### Mean nearest-neighbour distances of crystals of three elements

Here are calculated values for 14 crystals of three elements, covering mean nearest-neighbour distances, obtained with PBE+D3 using CP2K. Unlike the other columns, the mean atomic mass is simply worked out from the formula.

| crystal | structure | mean nearest-neighbour distance (Å) | mean atomic mass (u) |
|---|---|---|---|
| LuPO4 | I4_1/amd | 1.6759 | 44.99 |
| ZnSiN2 | P-6m2 | 1.8335 | 30.37 |
| BaAu2O4 | I4_1/a | 2.1402 | 85.04 |
| InAlN2 | P4/mmm | 2.2222 | 42.45 |
| ZnCd3O4 | C2/m | 2.2664 | 58.33 |
| GaCuS2 | I-42d | 2.2965 | 49.35 |
| AgGaS2 | I-42d | 2.3559 | 60.43 |
| In5AsP4 | R3m | 2.5775 | 77.29 |
| HgCdSe2 | P-4m2 | 2.6610 | 117.74 |
| GaAgTe2 | Ama2 | 2.6665 | 108.20 |
| MgZn2Te3 | I-4m2 | 2.6879 | 89.64 |
| ZnCd5Se6 | P-3m1 | 2.8089 | 91.77 |
| Li2InSb | P4/mmm | 2.9360 | 62.62 |
| BaCa2Sb2 | Cmc2_1 | 3.2113 | 92.20 |

Crystals with a higher mean atomic mass tend to have a larger mean nearest-neighbour distance as well, though the trend is not strict. This does not hold for HgCdSe2 and Li2InSb: the mean atomic mass of HgCdSe2 is higher (117.74 u compared with 62.62 u), but its mean nearest-neighbour distance is smaller, 2.6610 Å against 2.9360 Å. Of all the entries, BaCa2Sb2 shows the largest mean nearest-neighbour distance (3.2113 Å) and LuPO4 the smallest (1.6759 Å).